**Table of mean nearest-neighbour distance and surface energy for films with (001) faces that contain tin**

The mean nearest-neighbour distance and surface energy in this table were calculated for 7 films with (001) faces that contain tin with PET-MAD-S 1.6. The calculations were run in UPET 0.3.1.

| crystal | crystal structure | film | mean nearest-neighbour distance (Å) | surface energy (J/m²) |
|---|---|---|---|---|
| SnSiO4(001) | P-42_1m | 11.9 Å | 1.84 | 2.7 |
| CdSnO3(001) | Pnma | 5.6 Å | 2.05 | 1.3 |
| CuAuSn2(001) | Pnnm | 6.5 Å | 2.67 | 0.8 |
| Mg6SiSn2(001) | Immm | 21.0 Å | 2.80 | 0.8 |
| CuAgSn(001) | I4/mmm | 18.9 Å | 2.71 | 0.6 |
| AuSn4(001) | Ccce | 9.8 Å | 2.78 | 0.4 |
| AuPdSn6Bi2(001) | P2 | 11.7 Å | 2.81 | 0.3 |

At 2.7 J/m², the surface energy of SnSiO4(001) is the highest listed here. The lowest value, 0.3 J/m², is that of AuPdSn6Bi2(001). Where the mean nearest-neighbour distance is larger, the surface energy is mostly lower. Not every pair follows the pattern. For Mg6SiSn2(001) and CuAgSn(001), the mean nearest-neighbour distances are 2.80 Å and 2.71 Å, so Mg6SiSn2(001) has the larger mean nearest-neighbour distance, yet the surface energies are 0.8 J/m² and 0.6 J/m², and the surface energy of Mg6SiSn2(001) is the higher one. Among the 3 crystals that contain gold, the surface energy averages 0.5 J/m², while the others average 1.4 J/m².